**Computed ionisation energy and band gap for sheets that contain antimony**

The following table summarizes the ionisation energy and band gap of 11 sheets that contain antimony, as calculated with VASP at the r2SCAN level. The structures used here were obtained from a preceding relaxation with PBEsol.

```
crystal	ionisation energy (eV)	band gap (eV)
SbP	4.09	0.4
GeSnSb4Te8	4.70	0.6
Bi2Sb2Te5S	5.16	0.9
Bi4Sb2Se9	5.78	0.9
Bi4Sb2S9	6.08	1.0
BiSbS3	6.04	1.0
BiSb3Te6	5.18	1.0
Bi6Sb2Se11S	5.93	1.0
Bi4Sb2Te9	5.28	1.0
BiSbBr6	6.94	2.9
Sb2O3	5.93	4.0
```

The highest ionisation energy in the table is found for BiSbBr6 (6.94 eV), and the lowest for SbP (4.09 eV). Crystals with a higher ionisation energy tend to have a larger band gap as well. Contrary to this tendency, Bi4Sb2S9 has a higher ionisation energy than Sb2O3 (6.08 eV against 5.93 eV), while its band gap is smaller (1.0 eV against 4.0 eV). A similar ionisation energy does not imply a similar band gap, as shown by BiSbS3 (6.04 eV, 1.0 eV) and Sb2O3 (5.93 eV, 4.0 eV). The 8 crystals that contain bismuth have a mean ionisation energy of 5.80 eV, compared with 4.91 eV for the others.